### Table of band gap and estimated Vickers hardness for crystals of space group Amm2

For 7 crystals of space group Amm2, I computed the band gap and estimated Vickers hardness with tblite at the GFN1-xTB level, and the results are collected in the following table.

```
crystal	band gap (eV)	estimated Vickers hardness (GPa)
B4AsP3	1.828	20.1
B8SbAsP6	1.657	18.8
B4SbP3	1.031	17.2
B4PN3	0.268	35.0
SiGe7	0.000	4.0
Si5Ge2Sn	0.000	5.0
Si7Sn	0.000	6.0
```

As a tendency, the estimated Vickers hardness and the band gap rise together: the crystals whose estimated Vickers hardness is higher are mostly those whose band gap is larger. Compared with B8SbAsP6, B4PN3 has a higher estimated Vickers hardness, 35.0 GPa against 18.8 GPa. Its band gap, however, is smaller: 0.268 eV for B4PN3 and 1.657 eV for B8SbAsP6. The estimated Vickers hardness is highest for B4PN3 and lowest for SiGe7, with values of 35.0 GPa and 4.0 GPa.